For this exercise we take 7 crystals of space group R3m that contain germanium and tabulate their Fermi velocity and density of states near the Fermi level, values that were calculated with PBEsol using ABINIT 10.8.3. The mean atomic mass in the table is not a result of the calculations but follows directly from the formula.

| crystal | mean Fermi velocity (×10⁵ m/s) | mean atomic mass (u) | DOS within 0.2 eV of the Fermi level (states/eV per atom) |
|---|---|---|---|
| SiGePbC | 9.156 | 80 | 0.37 |
| ZrHfGeN | 6.067 | 89 | 0.41 |
| VAlGe2 | 4.374 | 56 | 0.73 |
| VGaGe2 | 4.207 | 66 | 0.72 |
| VInGe2 | 4.067 | 78 | 0.50 |
| TaSiGe2 | 2.901 | 89 | 0.65 |
| VGe2Sb | 2.497 | 79 | 0.75 |

If we order the crystals by density of states near the Fermi level, the Fermi velocity mostly decreases along the list, so a higher density of states near the Fermi level tends to come with a lower Fermi velocity. One exception is VAlGe2 compared with VInGe2. Its density of states near the Fermi level of 0.73 states/eV per atom exceeds the 0.50 states/eV per atom of VInGe2, while its Fermi velocity of 4.374 ×10⁵ m/s is higher than the 4.067 ×10⁵ m/s of VInGe2. Of all the crystals in the table, VGe2Sb has the highest density of states near the Fermi level, 0.75 states/eV per atom, and SiGePbC the lowest, 0.37 states/eV per atom.